### Computed distance to the site's neighbours, change in volume per atom and gap between filled and empty levels for gold-doped crystals that contain oxygen

Here are 11 gold-doped crystals that contain oxygen, each with its distance to the site's neighbours, change in volume per atom and gap between filled and empty levels as calculated using HSE06 in the unnamed plane-wave code.

```
crystal  crystal structure                      defect  mean distance to neighbours (Å)  change in volume (%)  gap between filled and empty levels (eV)
ZnO               wurtzite  Au-doped, cell of 36 atoms                           2.2196                   1.6                                     1.214
PbTiO3                P4mm  Au-doped, cell of 40 atoms                           2.0522                   1.7                                     1.319
Nb2O5                 C2/c  Au-doped, cell of 42 atoms                           1.9753                  -0.8                                     2.909
SiO2                rutile  Au-doped, cell of 48 atoms                           1.9774                   3.6                                     2.286
LiTaO3                 R3c  Au-doped, cell of 70 atoms                           1.9798                  -0.4                                     3.514
BiFeO3                 R3c  Au-doped, cell of 40 atoms                           2.1643                   2.0                                     2.329
ZrO2              P4_2/nmc  Au-doped, cell of 48 atoms                           1.9902                   2.1                                     1.920
TiO2              I4_1/amd  Au-doped, cell of 30 atoms                           2.0355                   2.2                                     1.738
MnNiHO3             Cmc2_1  Au-doped, cell of 24 atoms                           2.1457                   2.8                                     3.261
LiNbO3                 R3c  Au-doped, cell of 40 atoms                           2.5477                   3.2                                     3.647
Si2N2O              Cmc2_1  Au-doped, cell of 40 atoms                           2.0268                   1.3                                     1.683
```

No crystal in the table has a gap between filled and empty levels above that of Au-doped LiNbO3, which comes to 3.647 eV, and none falls below that of Au-doped ZnO, at 1.214 eV. Knowing the change in volume per atom of a crystal in this table tells one little about its gap between filled and empty levels.